## Data memo: maximum zone-centre phonon frequency without LO shift, mean nearest-neighbour distance and minimum optical phonon frequency of crystals that contain selenium

This table collects maximum zone-centre phonon frequency without LO shift, mean nearest-neighbour distance and minimum optical phonon frequency for 16 crystals that contain selenium, all obtained from PET-MAD-S 1.6 calculations in UPET 0.3.1.

| crystal | structure | max. phonon at Γ, no LO shift (cm⁻¹) | mean nearest-neighbour distance (Å) | min. optical phonon at Γ (cm⁻¹) |
|---|---|---|---|---|
| MgBe4Se4S | Imm2 | 593 | 2.2458 | 73 |
| Zn3BeSeS3 | R3m | 609 | 2.2614 | 55 |
| WSe3 | P4/ncc | 343 | 2.3536 | -43 |
| CuGeAsSe | R3m | 284 | 2.3704 | 57 |
| Zn2Cd2SeS3 | P3m1 | 333 | 2.4010 | 35 |
| AlGaCuSe4 | I-4 | 345 | 2.4017 | 79 |
| ZnHgSeS | R3m | 289 | 2.4197 | 34 |
| Zn3Cd5SeS7 | R3m | 337 | 2.4374 | 21 |
| CaAl4PbSe8 | P422 | 446 | 2.5118 | 28 |
| SrLi4Se2Cl2 | P4/mmm | 472 | 2.5872 | 27 |
| Mg5TeSe4 | I-4m2 | 326 | 2.6059 | 49 |
| Cd4Te2SeS | Pm | 251 | 2.6516 | 20 |
| CdHg3Se4 | P-43m | 172 | 2.6703 | 13 |
| Ba2HfTiSe6 | Pmm2 | 262 | 2.7234 | -111 |
| ZnSn2Pb3Se6 | P4mm | 208 | 2.8055 | -125 |
| Cd6Te5Se | P-3m1 | 132 | 3.0014 | 15 |

- Most crystals with a higher minimum optical phonon frequency show a smaller mean nearest-neighbour distance.
- One exception is Mg5TeSe4 against WSe3: Mg5TeSe4 has the higher minimum optical phonon frequency (49 cm⁻¹ against -43 cm⁻¹), yet its mean nearest-neighbour distance is larger (2.6059 Å against 2.3536 Å).
- AlGaCuSe4 has the highest minimum optical phonon frequency in the table, 79 cm⁻¹, and ZnSn2Pb3Se6 the lowest, -125 cm⁻¹.

Negative entries in the phonon frequency table represent imaginary frequencies. Where these occur, the structure is dynamically unstable as given.